Calculations with GPAW at the r2SCAN level supply the mean nearest-neighbour distance, formation energy and effective hole mass of the 10 crystals that contain arsenic assembled in the table.

| crystal | mean nearest-neighbour distance (Å) | formation energy (eV/atom) | hole mass (mₑ) |
|---|---|---|---|
| AlGa4InAs6 (P3m1) | 2.476 | -0.447 | 0.179 |
| Al6As3P2N (P31m) | 2.203 | -0.706 | 0.348 |
| AlIn2AsP2 (P3m1) | 2.474 | -0.476 | 0.208 |
| SrCa3Zn2As4 (Amm2) | 2.557 | -0.999 | 0.382 |
| Sr2ZnAs2 (I4/mmm) | 2.610 | -1.047 | 0.396 |
| Al2GaAsP2 (Imm2) | 2.386 | -0.638 | 0.287 |
| Al6AsP5 (C222) | 2.381 | -0.733 | 0.346 |
| NaAsF4 (R-3m) | 2.153 | -2.270 | 3.387 |
| B3AsP2 (Imm2) | 1.976 | -0.350 | 0.260 |
| In8As5P3 (Pm) | 2.587 | -0.387 | 0.078 |

NaAsF4 has the lowest formation energy in the table, -2.270 eV/atom, whereas that of B3AsP2, -0.350 eV/atom, is the highest. In most of these crystals a larger effective hole mass is matched by a lower formation energy, although this holds as a tendency rather than a rule. A counterexample is provided by B3AsP2, whose effective hole mass is larger than that of AlGa4InAs6 (0.260 mₑ against 0.179 mₑ) while its formation energy is higher (-0.350 eV/atom against -0.447 eV/atom). The 6 crystals that contain phosphorus have a mean formation energy of -0.548 eV/atom, compared with -1.191 eV/atom for the remainder. These calculations leave open whether each of the crystals can be made, and several of them have so far existed only on paper.